Quantum ESPRESSO 7.5 was used with PBEsol to calculate formation energy, mean nearest-neighbour distance and band gap. The calculations cover 9 crystals that contain potassium. The table below gives the results.

| crystal | formation energy (eV/atom) | mean nearest-neighbour distance (Å) | band gap (eV) |
|---|---|---|---|
| KSbF6 (P4_2/mcm) | -2.577 | 1.999 | 4.99 |
| K3TaNbSbO9 (Amm2) | -2.326 | 2.149 | 2.34 |
| KV2HO6 (R3) | -2.025 | 1.718 | 2.23 |
| K2BrCl (R-3m) | -1.928 | 3.162 | 4.53 |
| KSr2AsI2 (P-6m2) | -1.469 | 3.276 | 0.98 |
| CsKPb2I6 (P4/mmm) | -1.103 | 3.377 | 1.20 |
| KIO3 (P2_1/m) | -1.035 | 2.022 | 3.02 |
| KZnP (P6_3/mmc) | -0.449 | 2.696 | 0.94 |
| KIn3 (Fm-3m) | -0.027 | 3.292 | 0.00 |

The data show an inverse tendency. A larger band gap generally comes with a lower formation energy. K2BrCl and K3TaNbSbO9 are an example of an exception. Although the band gap of K2BrCl is larger, at 4.53 eV against 2.34 eV, its formation energy is higher, at -1.928 eV/atom against -2.326 eV/atom. The formation energy ranges from -2.577 eV/atom for KSbF6 to -0.027 eV/atom for KIn3.